All entries in the table below, the maximum gap near the Fermi level and defect formation energy of 11 point defects in crystals that contain arsenic, are results of calculations with r2SCAN performed in GPAW 26.7.0.

```
crystal,crystal structure,defect,max. gap near the Fermi level (eV),defect formation energy (eV)
Cd2AsP3,C2,"P-on-Cd antisite, cell of 24 atoms",0.4,2.6
Al2In3AsP4,Cm,"P vacancy (site 2 of 4), cell of 29 atoms",0.5,3.2
Al2In3As2P3,Cm,"P-on-In antisite (site 2 of 3), cell of 30 atoms",0.6,2.8
GaB2As3,Imm2,"B vacancy, cell of 29 atoms",0.7,2.0
Al2GaAs3,Cm,"As vacancy (site 1 of 6), cell of 35 atoms",0.8,4.4
Al4AsP3,Pm,"P vacancy (site 1 of 3), cell of 31 atoms",0.9,4.9
Al3In2Sb3As2,Cm,"Al-on-In antisite (next to 1 As and 3 Sb), cell of 30 atoms",1.0,-0.2
Al3AsP2,P3m1,"H interstitial, cell of 25 atoms",1.2,2.2
Al2AsP,R3m,"P vacancy, cell of 27 atoms",1.2,4.9
Al5AsP4,Imm2,"P-on-Al antisite (next to 2 As and 2 P), cell of 30 atoms",1.2,3.3
BAs,–,"As-on-B antisite, sheet, cell of 32 atoms",1.4,-0.3
```

The maximum gap near the Fermi level spans a range from 0.4 eV for the P-on-Cd antisite in Cd2AsP3 to 1.4 eV for the As-on-B antisite in BAs. Knowing the maximum gap near the Fermi level of a crystal here tells us little about its defect formation energy, since the two do not appear to be related in any clear way. The energies listed are for neutral defects, where atoms are exchanged with the pure elements.